Mean nearest-neighbour distance, band gap and energy above the bulk of single layers that contain sulfur

The mean nearest-neighbour distance, band gap and energy above the bulk in this table come from PBE+D3(BJ) calculations in Quantum ESPRESSO and cover 7 single layers that contain sulfur.

| crystal | mean nearest-neighbour distance (Å) | band gap (eV) | energy above the bulk (J/m²) |
|---|---|---|---|
| Ga2SeS | 2.41 | 2.224 | 0.31 |
| In2S3 | 2.58 | 1.089 | 0.32 |
| Sn4SeS7 | 2.60 | 1.358 | 0.33 |
| GeSnS4 | 2.46 | 0.981 | 0.33 |
| Bi2Se2S | 2.87 | 0.998 | 0.40 |
| Sb2Te2S | 2.90 | 0.879 | 0.50 |
| ZnAl2S4 | 2.27 | 0.000 | 0.77 |

The highest energy above the bulk in the table belongs to ZnAl2S4 (0.77 J/m²), the lowest to Ga2SeS (0.31 J/m²). Sorting by band gap puts the crystals roughly, but not exactly, in order of falling energy above the bulk. Sn4SeS7 does not fit the trend. Compared with In2S3, its band gap is larger (1.358 eV against 1.089 eV), while its energy above the bulk is higher (0.33 J/m² against 0.32 J/m²).